We calculated the gap between filled and empty levels and distance to the site's neighbours of 11 sulfur-doped crystals with rev-vdW-DF2, using VASP 6.6.1, and the results are collected in the table.

| crystal | crystal structure | defect | gap between filled and empty levels (eV) | mean distance to neighbours (Å) |
|---|---|---|---|---|
| SbTe | P-3m1 | S-doped, cell of 48 atoms | 0.0 | 3.039 |
| GeBi2Sb2Te7 | P3m1 | S-doped, cell of 36 atoms | 0.2 | 2.974 |
| ScGe2SbTe5 | P3m1 | S-doped, cell of 36 atoms | 0.3 | 2.971 |
| Ge2SnTe2Se | P3m1 | S-doped, cell of 24 atoms | 0.3 | 2.849 |
| Sc2Ge2Te5 | P-3m1 | S-doped, cell of 36 atoms | 0.7 | 2.808 |
| Sb4Te5Se | R3m | S-doped, cell of 40 atoms | 0.2 | 2.739 |
| BiI | C2/m | S-doped, cell of 24 atoms | 0.0 | 2.628 |
| WMoTe3Se | P3m1 | S-doped, cell of 24 atoms | 0.5 | 2.443 |
| W2Mo2Te3Se5 | P3m1 | S-doped, cell of 36 atoms | 0.1 | 2.436 |
| SiSe2 | Ibam | S-doped, cell of 36 atoms | 1.5 | 2.161 |
| AlBN2 | Cm | S-doped, cell of 32 atoms | 0.0 | 1.872 |

In this set, the distance to the site's neighbours does not follow the gap between filled and empty levels in any recognisable way.